## Minimum direct gaps of crystals of space group P2_1/c that contain oxygen from calculation

The minimum direct gaps in this table belong to 9 crystals of space group P2_1/c that contain oxygen and result from calculations with rSCAN in VASP. A separate PBEsol relaxation fixed the crystal structures before this step. The column with the mean atomic mass follows from the formula and does not depend on the calculations.

| crystal | mean atomic mass (u) | minimum direct gap (eV) |
|---|---|---|
| NbNO | 41 | 2.1 |
| BaPO3 | 43 | 5.8 |
| Bi2O3 | 93 | 2.8 |
| TiO2 | 27 | 2.6 |
| TiTe2O6 | 44 | 3.3 |
| TaNO | 70 | 2.5 |
| PbTe2O6 | 62 | 2.1 |
| BaBiO3 | 79 | 1.1 |
| HfO2 | 70 | 4.6 |

The minimum direct gap ranges from 1.1 eV for BaBiO3 up to 5.8 eV for BaPO3. Knowing the minimum direct gap of a crystal here tells you little about its mean atomic mass.